Calculated volume per atom, density, band gap and lattice parameter c are tabulated for 6 crystals of the CdI2 type. Calculations were done with PBE+D3 in GPAW.

```
crystal  volume per atom (Å³)  density (g/cm³)  band gap (eV)  c (Å)
Li2H                    10.86             0.76          0.000   4.88
SiS2                    18.35             2.78          1.335   5.88
Ag2H                    12.26             9.78          0.000   4.95
Na2H                    20.28             1.28          0.000   6.10
SnS2                    23.26             4.35          1.369   5.96
SnSe2                   26.55             5.77          0.534   6.20
```

SnSe2 has the largest lattice parameter c in the table, at 6.20 Å. Li2H has the smallest, at 4.88 Å. Where the lattice parameter c is larger, the volume per atom is usually larger as well. Compare Na2H (lattice parameter c 6.10 Å, volume per atom 20.28 Å³) with SnS2 (lattice parameter c 5.96 Å, volume per atom 23.26 Å³). Na2H has the larger lattice parameter c, yet the smaller volume per atom.

PBE+D3 usually gives band gaps smaller than those measured.